This table contains calculated minimum direct gaps for 9 crystals that contain sulfur. Method: HSE06+D3(BJ). Code: the unnamed code. All calculations use structures previously relaxed with PBE+D3(BJ). Mean atomic mass: computed from the formula, independent of the calculations.

| crystal | structure | minimum direct gap (eV) | mean atomic mass (u) |
|---|---|---|---|
| BiSbS2I2 | Pmn2_1 | 2.352 | 108 |
| W4Se5S3 | Cm | 1.841 | 102 |
| WSeS | P6_3mc | 2.246 | 98 |
| W3Se2S4 | Cm | 2.264 | 93 |
| WMoSe2S2 | P3m1 | 1.939 | 84 |
| SnSeS | P3m1 | 2.080 | 77 |
| MoSeS | P6_3mc | 2.096 | 69 |
| ZrSeS | P3m1 | 1.975 | 67 |
| SiSeS | P3m1 | 2.228 | 46 |

The minimum direct gap is largest for BiSbS2I2 and smallest for W4Se5S3, at 2.352 eV and 1.841 eV respectively. Sorting by minimum direct gap does not bring the values of mean atomic mass into any recognizable order.